## Density, band gap and mean nearest-neighbour distance of crystals that contain barium

This table covers 13 crystals that contain barium. It gives their density, band gap and mean nearest-neighbour distance, calculated with RPBE. The program was SIESTA 5.4.2. The mean atomic mass is taken directly from the formula.

```
crystal                    mean atomic mass (u)  density (g/cm³)  band gap (eV)  mean nearest-neighbour distance (Å)
Ba2ZrHfO6 (Fm-3m)                          64.0            6.905            3.2                               2.2988
BaSrHfTiO6 (F-43m)                         54.7            6.550            2.4                               2.1953
Ba2Hf2S3O3 (Fmmm)                          77.6            6.345            0.9                               2.4568
BaPbSO (R3m)                               98.1            6.262            2.0                               2.8008
BaZrO3 (cubic perovskite)                  55.3            5.936            3.1                               2.3070
Ba2ZrTiO6 (Amm2)                           51.0            5.830            2.2                               2.1834
Ba2LaNbO6 (Fm-3m)                          60.2            5.817            2.9                               2.2806
BaTiO3 (cubic perovskite)                  46.6            5.803            1.7                               2.1960
Ba2YNbO6 (Fm-3m)                           55.2            5.796            2.9                               2.2521
Ba2ScNbO6 (Fm-3m)                          50.9            5.769            2.6                               2.2273
Ba2I2O (Cmmm)                             108.9            4.771            2.9                               3.1153
Cs2BaZrS4 (P-3m1)                          77.8            3.919            0.0                               3.0250
Ba6NaLiN2 (P-6m2)                          88.2            3.527            0.0                               3.0281
```

- The mean nearest-neighbour distance and the mean atomic mass tend to rise together. A larger mean nearest-neighbour distance usually comes with a higher mean atomic mass.
- Compare BaTiO3 and Ba2ZrTiO6. The mean nearest-neighbour distance of BaTiO3 is larger: 2.1960 Å against 2.1834 Å. But its mean atomic mass is lower: 46.6 u against 51.0 u.
- Ba2ScNbO6 is also an exception. Its mean nearest-neighbour distance is larger than that of BaSrHfTiO6, 2.2273 Å against 2.1953 Å. Yet its mean atomic mass is lower: 50.9 u against 54.7 u.
- The largest mean nearest-neighbour distance belongs to Ba2I2O, at 3.1153 Å. The smallest mean nearest-neighbour distance belongs to Ba2ZrTiO6, at 2.1834 Å.
- One element moves down its group in the series Ba2ScNbO6 2.2273 Å, Ba2YNbO6 2.2521 Å, Ba2LaNbO6 2.2806 Å. The mean nearest-neighbour distance increases at every step.